Calculated shear modulus and elastic constant C33 of crystals of four elements

This table collects 15 crystals of four elements together with their shear modulus and elastic constant C33. The values come from calculations with PET-MAD-S 1.6, run in UPET 0.3.1. Unlike the other columns, the mean atomic mass is not calculated from the crystal structure but from the formula alone.

```
crystal      structure  shear modulus (GPa)  C33 (GPa)  mean atomic mass (u)
Ca3Ag3AsP2       P-62m                41.73        128                    65
Ba2Li2CS         P-6m2                22.17         61                    55
RbWN2F          P4/mmm               114.27        213                    63
Ga8Sb3As2P3       P3m1                37.98        142                    73
ZrHf4CN4           R3m               142.07        361                    87
NbPtIrRu          P4mm                86.10        382                   145
TiTa2CN2         P-6m2               166.72        608                    75
AlGaIn2O6           R3                90.52        294                    42
YSc2InP4        I4/mmm                48.23        179                    52
SnPb5TeSe5        P3m1                22.12         63                   140
Zr2HfCN2          P3m1               147.04        366                    67
Cs2SnPbI6       P4/mmm                 7.49         37                   135
Al2Ga3InN6        P3m1                98.91        364                    38
Ga2CuSnN4        P-6m2                68.75        247                    47
Al2Ga2InSb5        R3m                25.34         95                    92
```

As a general tendency, the shear modulus is higher where the elastic constant C33 is higher. Here is one case that does not fit: the elastic constant C33 is 382 GPa for NbPtIrRu and 213 GPa for RbWN2F, while the shear modulus is 86.10 GPa for NbPtIrRu and 114.27 GPa for RbWN2F, so NbPtIrRu has the lower shear modulus of the two.